# Change in volume per atom and distance to the site's neighbours for a set of point defects in crystals that contain zirconium

For 12 point defects in crystals that contain zirconium, the change in volume per atom and distance to the site's neighbours were calculated with PET-OMAD-S using UPET 0.3.1. The values are given below.

```
crystal    crystal structure                      defect  change in volume (%)  mean distance to neighbours (Å)
BaZrO3      cubic perovskite  Ni-doped, cell of 35 atoms                  −3.7                           1.9437
Zr3NbC2N2               R-3m  Mo-doped, cell of 32 atoms                  −0.5                           2.2449
Zr2N                  rutile                       25% O                  −0.1                           2.2699
ZrN                NiAs type                     12.5% P                   6.7                           2.4583
Zr2AlN              P6_3/mmc                      25% Hf                  −1.0                           2.2083
Zr4C3N                  R-3m                      25% Hf                  −0.9                           2.3111
ZrCdP2                  P3m1  Hf-doped, cell of 36 atoms                  −0.1                           2.6115
Zr8N5                  P-4m2                    6.25% Sn                   0.9                           2.4030
ZrTiPb2O6               P4mm                     16.7% N                   1.1                           2.2329
ZrAl3                 I4/mmm  Pb-doped, cell of 40 atoms                   1.4                           2.9641
ZrHf6C4N3                R3m                       25% B                   1.7                           2.3670
Zr2HfTiN4               P2/m                       25% S                  12.8                           2.4850
```

On the whole, distance to the site's neighbours increases along with change in volume per atom: where the change in volume per atom is larger, the distance to the site's neighbours is usually larger too. A counterexample is given by ZrHf6C4N3 with 25% B and Hf-doped ZrCdP2. Although ZrHf6C4N3 with 25% B has the larger change in volume per atom (1.7 % against −0.1 %), a smaller distance to the site's neighbours is obtained for it (2.3670 Å against 2.6115 Å). Of all entries, Zr2HfTiN4 with 25% S has the largest change in volume per atom, at 12.8 %, while Ni-doped BaZrO3 has the smallest change in volume per atom, at −3.7 %.